This entry covers 8 crystals that contain nitrogen. Their volume per atom and density were calculated with LDA, using VASP. The mean atomic mass needs no calculation. The formula fixes it.

```
crystal,structure,volume per atom (Å³),mean atomic mass (u),density (g/cm³)
ZnPb2N2,P-3m1,19.6,102,8.6
BN,P4_2/mnm,6.0,12,3.4
GaAlN2,P-4m2,10.7,31,4.8
Al3InN4,Cm,11.4,31,4.6
ZnSn2N2,P-4m2,16.8,66,6.5
Ba3AsN,Pm-3m,30.4,100,5.5
ZrN,rock salt,11.6,53,7.5
CaIrN2,R-3m,11.1,65,9.7
```

The density is highest for CaIrN2, with 9.7 g/cm³. It is lowest for BN, with 3.4 g/cm³. The mean atomic mass and the density tend to rise together. Some crystals do not follow this. Ba3AsN and ZrN do not fit the tendency. The mean atomic mass is 100 u for Ba3AsN and 53 u for ZrN. The density is 5.5 g/cm³ for Ba3AsN and 7.5 g/cm³ for ZrN, so the density of Ba3AsN is lower. Ba3AsN is the less dense of the two, even with heavier atoms. Its volume per atom is 30.4 Å³, while that of ZrN is 11.6 Å³. As density is mean atomic mass divided by volume per atom, the volume difference decides it. The mean atomic mass hardly separates ZnPb2N2 (102 u) from Ba3AsN (100 u). The density does, with 8.6 g/cm³ against 5.5 g/cm³.